### Density of states near the Fermi level, surface energy and work function of films with (11-20) faces

This page collects 17 films with (11-20) faces together with their density of states near the Fermi level, surface energy and work function, which we calculated with PBEsol using SIESTA.

| crystal | crystal structure | film | DOS within 0.2 eV of the Fermi level (states/eV per atom) | surface energy (J/m²) | work function (eV) |
|---|---|---|---|---|---|
| LaY2(11-20) | P-6m2 | 3.6 Å | 2.457 | 1.24 | 1.99 |
| Ni2Pd(11-20) | P-3m1 | 3.9 Å | 1.757 | 2.45 | 4.51 |
| Co2NiSiGe(11-20) | P3m1 | 3.8 Å | 1.034 | 2.06 | 4.61 |
| MnCoGe(11-20) | P6_3/mmc | 4.0 Å | 0.973 | 2.02 | 4.58 |
| Ni3Ge2(11-20) | P-6m2 | 3.9 Å | 0.900 | 1.61 | 4.65 |
| Y2Sc2Si3(11-20) | P-6m2 | 9.4 Å | 0.748 | 1.20 | 3.31 |
| CoCu3(11-20) | R-3m | 7.5 Å | 0.723 | 2.56 | 4.22 |
| LuScPCl(11-20) | R3m | 3.8 Å | 0.683 | 1.20 | 2.84 |
| ZrTiN2(11-20) | P-6m2 | 4.6 Å | 0.646 | 2.89 | 2.99 |
| Ta2C(11-20) | CdI2 type | 7.7 Å | 0.616 | 3.96 | 3.26 |
| MgAl7(11-20) | R-3m | 4.3 Å | 0.461 | 1.11 | 3.84 |
| Al3Ni(11-20) | R-3m | 8.5 Å | 0.434 | 1.55 | 3.99 |
| TaNbCN(11-20) | R-3m | 7.8 Å | 0.407 | 3.13 | 3.72 |
| Li4AlCu2Ag(11-20) | R-3m | 10.6 Å | 0.392 | 0.97 | 3.07 |
| Nb2CN(11-20) | R-3m | 7.8 Å | 0.374 | 3.06 | 3.54 |
| TaSnS2(11-20) | P6_3/mmc | 8.2 Å | 0.356 | 1.31 | 4.04 |
| Al3CuPt(11-20) | P3m1 | 8.4 Å | 0.285 | 1.51 | 4.55 |

LaY2(11-20) shows the highest density of states near the Fermi level in this set, 2.457 states/eV per atom, and Al3CuPt(11-20) the lowest, 0.285 states/eV per atom. We could not find any clear connection between the density of states near the Fermi level and the work function in these crystals.